# Computed bulk modulus, maximum zone-centre phonon frequency without LO shift, volume per atom and Young's modulus in crystals that contain gallium

The bulk modulus, maximum zone-centre phonon frequency without LO shift, volume per atom and Young's modulus shown below were computed for 7 crystals that contain gallium using PET-OMat-S in UPET.

| crystal | structure | bulk modulus (GPa) | max. phonon at Γ, no LO shift (cm⁻¹) | volume per atom (Å³) | Young's modulus (GPa) |
|---|---|---|---|---|---|
| Al2GaIn2Sb5 | C2 | 43 | 289.7 | 32.52 | 58.35 |
| GaIn4Sb2As3 | R3m | 44 | 231.9 | 31.06 | 59.24 |
| Li2AlGaTe4 | Pc | 27 | 326.6 | 30.70 | 35.05 |
| SrGaCuP2 | I-4m2 | 61 | 291.7 | 19.48 | 62.97 |
| Y2AlGaPt8 | Cmmm | 161 | 340.5 | 17.98 | 139.98 |
| Mn2Al2GaPb | P4mm | 77 | 314.0 | 16.99 | 110.76 |
| Mn6GaSn | P-6m2 | 80 | 281.7 | 13.23 | 121.53 |

Each crystal holds the same place in the ranking by Young's modulus as in the ranking by bulk modulus. The highest bulk modulus in the table belongs to Y2AlGaPt8 (161 GPa), and the lowest to Li2AlGaTe4 (27 GPa).

These results do not establish that each crystal can actually be made. Some of the structures considered exist only on paper.